For 17 aluminium vacancies, the table gives the defect formation energy, outward shift of the neighbours and maximum shift of a host atom as obtained from PET-OMat-S calculations carried out with UPET.

```
crystal,crystal structure,defect,defect formation energy (eV),mean outward shift of neighbours (Å),max. shift of a host atom (Å)
Al7Cu,C2/m,"Al vacancy (site 4 of 4), cell of 23 atoms",0.57,0.0,0.26
Sc2Al2InN5,R-3m,"Al vacancy, cell of 39 atoms",7.16,0.1,0.12
BaSrAl8,C2/m,"Al vacancy (site 2 of 3), cell of 29 atoms",1.09,-0.1,0.18
Sc5Al3N8,Cmm2,"Al vacancy (site 1 of 2), cell of 31 atoms",7.64,0.2,0.18
AlGaInN3,P3m1,"Al vacancy (site 2 of 2), cell of 35 atoms",7.91,0.4,0.51
InAlN2,R3m,"Al vacancy, cell of 27 atoms",8.32,0.4,0.46
AlIr,CsCl type,"Al vacancy, cell of 31 atoms",1.82,0.0,0.06
Al3Ga4Sb7,R3m,"Al vacancy (site 3 of 3), cell of 41 atoms",2.20,-0.2,0.32
MgAlGaO4,Imma,"Al vacancy, cell of 27 atoms",11.50,0.3,0.29
Al3Rh2Ru,P4/mmm,"Al vacancy (14-fold site), cell of 23 atoms",3.89,0.0,0.06
TaNbAl12Mo2,Pmmm,"Al vacancy (site 2 of 6), cell of 31 atoms",1.53,0.0,0.08
MgAl3,Cmmm,"Al vacancy (next to 8 Al and 4 Mg), cell of 31 atoms",0.72,0.0,0.08
Al2PtIr,P4/mmm,"Al vacancy, cell of 31 atoms",1.79,0.0,0.12
Al2Ga3InP6,R3,"Al vacancy (site 1 of 2), cell of 23 atoms",4.82,-0.1,0.13
Al4C3,R-3m,"Al vacancy (1-fold site), cell of 27 atoms",3.98,0.2,0.26
AlCo,P4/mmm,"Al vacancy, −0.5% biaxial strain in the (001) plane, cell of 31 atoms",3.05,0.0,0.05
NbAlCo2,Heusler,"Al vacancy, cell of 31 atoms",3.36,0.0,0.04
```

Of the crystals listed, the Al vacancy in MgAlGaO4 has the highest defect formation energy, 11.50 eV, and the Al vacancy in Al7Cu the lowest, 0.57 eV. There is a general tendency in the table for the defect formation energy to be higher when the outward shift of the neighbours is larger. An exception is found in the Al vacancy in Al7Cu and the Al vacancy in Al3Ga4Sb7, where the crystal with the larger outward shift of the neighbours, the Al vacancy in Al7Cu (0.0 Å against -0.2 Å), has the lower defect formation energy, 0.57 eV against 2.20 eV. A further exception is found for the Al vacancy in AlIr and the Al vacancy in Al2Ga3InP6. The outward shift of the neighbours of the Al vacancy in AlIr is larger (0.0 Å against -0.1 Å), yet its defect formation energy is lower (1.82 eV against 4.82 eV). If we separate the 4 crystals that contain nitrogen from the others, their mean defect formation energy is 7.76 eV against 3.10 eV. The defect energies refer to atoms exchanged with the pure elements, and the defects themselves are neutral.